### Table of outward shift of the neighbours and maximum shift of a host atom for silicon vacancies

Below are the outward shift of the neighbours and maximum shift of a host atom of 15 silicon vacancies. All values were calculated with PBEsol using GPAW 26.7.0.

| crystal | crystal structure | defect | mean outward shift of neighbours (Å) | max. shift of a host atom (Å) |
|---|---|---|---|---|
| SiGe2 | P3m1 | Si vacancy (site 4 of 4), cell of 35 atoms | -0.54 | 1.9 |
| Si2Ge3 | R3m | Si vacancy (site 3 of 4), cell of 29 atoms | -0.53 | 1.9 |
| Si3Ge7 | Imm2 | Si vacancy (site 1 of 2), cell of 29 atoms | -0.40 | 0.8 |
| Si2Ge | I-4m2 | Si vacancy (next to 4 Ge), cell of 29 atoms | -0.35 | 0.4 |
| Si9Ge | Imm2 | Si vacancy (site 5 of 5), cell of 29 atoms | -0.32 | 0.4 |
| Si3Ge5 | R3m | Si vacancy (site 3 of 3), cell of 31 atoms | -0.29 | 0.7 |
| Si7Ge5 | Cm | Si vacancy (site 5 of 7), cell of 35 atoms | -0.26 | 0.3 |
| SiGe7 | P3m1 | Si vacancy, cell of 31 atoms | -0.24 | 0.6 |
| Si5Ge6Sn | Pmm2 | Si vacancy (site 3 of 3), cell of 23 atoms | -0.21 | 0.4 |
| Si4Ge | R3m | Si vacancy (site 1 of 8), cell of 39 atoms | -0.17 | 0.5 |
| Si3Ge | P3m1 | Si vacancy (site 7 of 9), cell of 47 atoms | -0.12 | 0.5 |
| CoSi | P2_13 | Si vacancy, cell of 31 atoms | -0.02 | 0.1 |
| TaWMoSi6 | Fmm2 | Si vacancy (next to 1 Mo, 5 Si, 3 Ta and 1 W), cell of 26 atoms | 0.00 | 0.1 |
| Si3N4 | I-43d | Si vacancy, cell of 27 atoms | 0.12 | 0.2 |
| SiC | P6_3mc | Si vacancy (site 3 of 3), cell of 47 atoms | 0.25 | 0.3 |

The outward shift of the neighbours ranges from -0.54 Å for the Si vacancy in SiGe2 up to 0.25 Å for the Si vacancy in SiC. As a rough rule here, the larger the outward shift of the neighbours, the smaller the maximum shift of a host atom. A case that breaks the pattern is the Si vacancy in SiGe7 next to the Si vacancy in Si2Ge. Its outward shift of the neighbours is larger, -0.24 Å compared with -0.35 Å, and still its maximum shift of a host atom is larger, 0.6 Å compared with 0.4 Å. If we take only the 11 crystals that contain germanium, their mean outward shift of the neighbours is -0.31 Å, while the rest of the table averages 0.09 Å.